# Calculated values of density of states near the Fermi level and mean nearest-neighbour distance for films with (001) faces

The table below lists the density of states near the Fermi level and mean nearest-neighbour distance of 8 films with (001) faces. I calculated all values with r2SCAN in the unnamed code.

| crystal | crystal structure | film | DOS within 0.2 eV of the Fermi level (states/eV per atom) | mean nearest-neighbour distance (Å) |
|---|---|---|---|---|
| Pd(001) | fcc | 7.8 Å | 1.998 | 2.743 |
| PaC2(001) | I4/mmm | 15.2 Å | 0.930 | 1.681 |
| TiN(001) | rock salt | 8.5 Å | 0.511 | 2.036 |
| Sn4S5(001) | I4/m | 11.1 Å | 0.443 | 2.624 |
| Zr2Ti3Si10(001) | – | 11 Å, Zr at the surface | 0.428 | 2.541 |
| NbPSe(001) | Immm | 18.6 Å | 0.421 | 2.534 |
| RuO2(001) | rutile | 10.8 Å | 0.417 | 1.898 |
| Zn2InTe3(001) | – | 9 Å, Zn at the surface | 0.313 | 2.817 |

The density of states near the Fermi level and the mean nearest-neighbour distance do not appear to be related in any clear way here. I find almost the same density of states near the Fermi level for NbPSe(001) and RuO2(001), 0.421 states/eV per atom against 0.417 states/eV per atom, while the mean nearest-neighbour distance differs clearly: 2.534 Å against 1.898 Å.